Using MACE with MACE-MPA-0, I calculated the mean nearest-neighbour distance and elastic constant C11 of 15 crystals that contain lutetium, and these are the values.

| crystal | structure | mean nearest-neighbour distance (Å) | C11 (GPa) |
|---|---|---|---|
| LuTiSO6 | P312 | 1.82 | 271 |
| LuAl3O6 | R3 | 1.91 | 369 |
| LuYAl2O6 | P-3m1 | 1.94 | 242 |
| Lu2ScAlO6 | P4/mmm | 2.03 | 327 |
| LuScO3 | R3m | 2.10 | 239 |
| LuInO3 | P3m1 | 2.20 | 256 |
| LuGaGe | P-6m2 | 2.64 | 104 |
| LuAl5 | P6/mmm | 2.78 | 119 |
| LuTlSeS | R3m | 2.87 | 77 |
| LuYBiP | R3m | 2.88 | 102 |
| LuAl3 | Cu3Au type | 2.97 | 146 |
| LuGa3 | Cu3Au type | 2.98 | 119 |
| LuY3Zr4Hf8 | P-6m2 | 3.17 | 138 |
| LuZrHf2 | P-6m2 | 3.18 | 139 |
| LuIn3 | Cu3Au type | 3.25 | 84 |

In general, where the elastic constant C11 is higher, the mean nearest-neighbour distance tends to be smaller. This does not hold for LuZrHf2 and LuTlSeS. With 139 GPa against 77 GPa, LuZrHf2 has the higher elastic constant C11, yet its mean nearest-neighbour distance is larger: 3.18 Å against 2.87 Å.

I see a steady fall in the elastic constant C11 along LuAl3 146 GPa, LuGa3 119 GPa, LuIn3 84 GPa, a series in which one element moves down its group. For the 6 crystals that contain oxygen, the elastic constant C11 averages 284 GPa, while the others average 114 GPa.